The table lists density of states near the Fermi level and volume per atom for 12 crystals of space group P-4m2 that contain silicon, calculated with PBEsol in GPAW 26.7.0. The mean atomic mass follows directly from the composition and was not calculated.

| crystal | DOS within 0.2 eV of the Fermi level (states/eV per atom) | volume per atom (Å³) | mean atomic mass (u) |
|---|---|---|---|
| Lu3Si2F | 0.818 | 21.0 | 100 |
| SiGe2Pb | 0.088 | 25.9 | 95 |
| TaSiGe2 | 0.755 | 23.2 | 89 |
| HfSiSe4 | 0.166 | 22.1 | 87 |
| Si3Pb | 0.063 | 24.1 | 73 |
| ZrSiGe2 | 0.625 | 24.5 | 66 |
| Zr2CuAgSi4 | 0.397 | 15.8 | 58 |
| TaSiC2 | 0.507 | 12.3 | 58 |
| Ca2FeMoSi2 | 0.674 | 19.5 | 48 |
| Ti2ZnCuSi4 | 0.202 | 13.6 | 42 |
| NbSiC2 | 0.626 | 12.2 | 36 |
| Si3C | 0.144 | 14.6 | 24 |

A larger volume per atom is mostly found in crystals whose mean atomic mass is higher. Lu3Si2F does not fit this trend. Its mean atomic mass is higher than that of ZrSiGe2 (100 u against 66 u), yet its volume per atom is smaller (21.0 Å³ against 24.5 Å³). 3 crystals here contain carbon. Their volume per atom averages 13.0 Å³, against 21.1 Å³ for the others. Some of these crystals exist only on paper. Calculations like these do not tell whether all of them can be made.